**Density, volume per atom and minimum direct gap of crystals of three elements: Calculated Values**

The table lists the density, volume per atom and minimum direct gap of 13 crystals of three elements, calculated with r2SCAN in VASP.

| crystal | structure | density (g/cm³) | volume per atom (Å³) | minimum direct gap (eV) |
|---|---|---|---|---|
| BaIBr | half-Heusler | 4.3 | 43.9 | 4.556 |
| Pb4TeSe3 | Pm-3m | 8.0 | 31.0 | 0.516 |
| Zn5Te3Se2 | Cm | 5.5 | 26.1 | 1.589 |
| InAgS2 | P-4m2 | 4.9 | 24.5 | 0.639 |
| Al2B3Sb5 | Imm2 | 5.2 | 22.3 | 0.265 |
| Ga2BAs3 | P3m1 | 5.3 | 19.7 | 0.326 |
| RhPSe | P2_13 | 7.2 | 16.5 | 1.689 |
| Ti3Bi4O12 | I4/mmm | 8.1 | 12.6 | 2.773 |
| Zr3HfO8 | I-42m | 7.2 | 11.2 | 4.755 |
| Li2HfF6 | P-31m | 5.3 | 10.7 | 8.465 |
| Li2SnN2 | P-3m1 | 5.3 | 10.0 | 2.817 |
| TiGeO4 | P-4m2 | 5.2 | 9.9 | 2.757 |
| AlB2N3 | Imm2 | 3.5 | 7.3 | 3.934 |

The density ranges from 3.5 g/cm³ for AlB2N3 to 8.1 g/cm³ for Ti3Bi4O12. Sorting by the density leaves the volume per atom without a clear pattern. Density is the mean atomic mass divided by the volume per atom. With mass in u and volume in Å³, multiplying by 1.6605 gives g/cm³. A mean density of 6.9 g/cm³ holds for the 3 crystals that contain selenium. The remaining ones average 5.4 g/cm³. Pb4TeSe3 and Ti3Bi4O12 match closely in density (8.0 g/cm³, 8.1 g/cm³) yet not in volume per atom (31.0 Å³, 12.6 Å³).